Results for crystals of space group C2: density and volume per atom

The table below lists the density and volume per atom of 12 crystals of space group C2, calculated with r2SCAN+D3(BJ) in VASP 6.6.1. Note the mean atomic mass column: it comes straight from the formula rather than from the calculations.

```
crystal        density (g/cm³)  volume per atom (Å³)  mean atomic mass (u)
ZrHf2Te2Se2S2            6.344                 26.91                102.83
Te2Se                    5.921                 31.24                111.39
K2Hg3Pb2S8               5.305                 28.19                 90.06
Zr3Te2Se2S2              5.100                 27.17                 83.44
VAgP2Se6                 4.985                 23.14                 69.46
ZrTiI8                   4.874                 39.33                115.43
K2Hg3Ge2S8               4.659                 25.70                 72.11
K2Hg3Si2S8               4.409                 24.92                 66.17
NaSbP2Se6                4.265                 26.50                 68.05
TiBr3Cl                  3.797                 28.25                 64.61
Si3GeC2O4                3.773                 10.78                 24.49
TiBr2Cl2                 3.423                 27.02                 55.71
```

ZrHf2Te2Se2S2 has the highest density in the table, at 6.344 g/cm³, whereas the lowest density belongs to TiBr2Cl2, at 3.423 g/cm³. There is a general tendency for the mean atomic mass to rise with the density: a higher density mostly goes with a higher mean atomic mass.

The trend does not hold everywhere. Compare K2Hg3Pb2S8 and ZrTiI8, with a density of 5.305 g/cm³ and 4.874 g/cm³ respectively. Although K2Hg3Pb2S8 has the higher density, its mean atomic mass of 90.06 u is lower than the 115.43 u found for ZrTiI8. ZrTiI8 is less dense than K2Hg3Pb2S8 even though its atoms are heavier. The reason is its larger volume per atom, 39.33 Å³ against 28.19 Å³, since density is simply mean atomic mass divided by volume per atom. Of the crystals in the table, 3 contain tellurium. Their mean density is 5.788 g/cm³, whereas that of the rest is 4.388 g/cm³. Calculations of this kind do not tell us whether all of these crystals can actually be made, and some of them exist only on paper.